Computed band gaps across crystals that contain chlorine

Calculations with r2SCAN+rVV10 in VASP 6.6.1 give the band gaps of 14 crystals that contain chlorine, collected in the table below. Structural relaxation was done beforehand, with r2SCAN+D3(BJ). The column for mean atomic mass is the exception here: it is read off the formula, not computed.

```
crystal        structure  mean atomic mass (u)  band gap (eV)
LiCl              I4/mmm                    21           6.31
K2CdCl2F2         P4/mmm                    43           4.03
HgCl2             Cmc2_1                    90           3.11
ZnGeCl6               C2                    44           2.89
LiBiSCl2            Cmcm                    64           2.72
RbKSeBr3Cl3          R3m                    61           2.21
AgBiCl2O            Cmcm                    81           1.58
CuH4Cl2O2           Pmna                    19           1.32
H5C9Cl               P-1                    10           1.24
PtH12C12N2Cl4        P-1                    17           1.08
CuBiSCl2            Cmcm                    75           0.79
TiCl3                R-3                    39           0.28
NbAlAs2Cl2          P2/m                    57           0.00
SiGeP2Cl2           Pmm2                    39           0.00
```

As for band gap and mean atomic mass, the table gives no sign that one tracks the other.